Band gaps of crystals of space group P3m1

Calculated band gaps of 7 crystals of space group P3m1 (PBEsol, CP2K 2026.2). Geometries come from a prior relaxation with rev-vdW-DF2. The mean atomic mass column comes from the formula alone.

```
crystal     band gap (eV)  mean atomic mass (u)
WMoSeS3              0.72                  75.8
WMoTeSe3             0.71                 107.4
W2Mo2Te7Se           0.55                 127.6
W2Te2SeS             0.37                 122.3
Re4Te6SeS            0.00                 135.1
TiW3SeS7             0.00                  75.2
ReSnTe2S2            0.00                 104.0
```

The mean atomic mass does not follow the band gap in any clear way here. For WMoSeS3 the band gap is 0.72 eV and the mean atomic mass 75.8 u, for WMoTeSe3 they are 0.71 eV and 107.4 u. Similar band gap, clearly different mean atomic mass.